### Table of distance to the site's neighbours and change in volume per atom, mercury-doped crystals

Calculation setup: MACE-MPA-0, code MACE 0.3.16. The table gives distance to the site's neighbours and change in volume per atom for 6 mercury-doped crystals.

```
crystal      crystal structure                      defect  mean distance to neighbours (Å)  change in volume (%)
Li2Ga                     Cmcm  Hg-doped, cell of 36 atoms                           2.9318                  1.39
AlGaIn2Sb4                Pmm2  Hg-doped, cell of 32 atoms                           2.8301                  1.06
ZnSe               zinc blende  Hg-doped, cell of 54 atoms                           2.6647                  0.99
CdAg2SnSeS3                 Cm  Hg-doped, cell of 32 atoms                           2.6375                  0.76
GaInP2                  Pmn2_1  Hg-doped, cell of 32 atoms                           2.5723                  1.11
LiTaO3                     R3c  Hg-doped, cell of 40 atoms                           2.4379                  3.59
```

Of all entries, Hg-doped Li2Ga has the largest distance to the site's neighbours, at 2.9318 Å. Hg-doped LiTaO3 has the smallest, at 2.4379 Å. In this set, distance to the site's neighbours does not follow change in volume per atom in any clear way. The 3 crystals that contain gallium have a mean distance to the site's neighbours of 2.7781 Å, the rest a mean of 2.5800 Å.